For each of 9 crystals of space group P-62m that contain arsenic, the table gives the lattice parameter a and formation energy as calculated with PET-MAD-S 1.6 in UPET 0.3.1.

```
crystal	a (Å)	formation energy (eV/atom)
TaAs	6.470	0.049
ScIrAs	6.538	-1.093
CaCuAs	6.827	-0.847
Ca3Ag3AsP2	7.069	-0.888
Ca3Ag3As2P	7.136	-0.889
CaAgAs	7.175	-0.901
Ca3Hg3AsP2	7.606	-0.661
CaHgAs	7.698	-0.702
NaSrAs	7.832	-1.084
```

Knowing the formation energy of a crystal in this set says little about its lattice parameter a. At the top of the lattice parameter a range is NaSrAs with 7.832 Å, and at the bottom is TaAs with 6.470 Å.